This entry collects lattice parameter a and Poisson's ratio of 11 crystals of space group Imm2 that contain boron. We calculated everything with MACE-MPA-0, using MACE.

```
crystal,a (Å),Poisson's ratio
Fe3CoB4,2.89,0.2299
B3P2N,2.98,0.2681
AlB4AsP4,3.26,0.2687
B3SbP2,3.32,0.3048
GaB2P3,3.33,0.2718
Ga2B3P5,3.37,0.2758
B3SbAsP,3.40,0.3220
AlGaBP3,3.61,0.2909
In2BAsP2,3.89,0.3236
Al3B2Sb4As,3.94,0.3421
GaIn2B2Sb5,4.09,0.3342
```

Lattice parameter a and Poisson's ratio tend to go up together here: where the lattice parameter a is larger, the Poisson's ratio is mostly higher as well. Compare Ga2B3P5 with B3SbP2: lattice parameter a is 3.37 Å and 3.32 Å, Poisson's ratio is 0.2758 and 0.3048. So Ga2B3P5 has the larger lattice parameter a but the lower Poisson's ratio. The Poisson's ratio of Al3B2Sb4As is highest in the table at 0.3421, while that of Fe3CoB4 is lowest at 0.2299. Splitting the table: the 4 crystals that contain antimony average 0.3258 in Poisson's ratio, the rest 0.2755.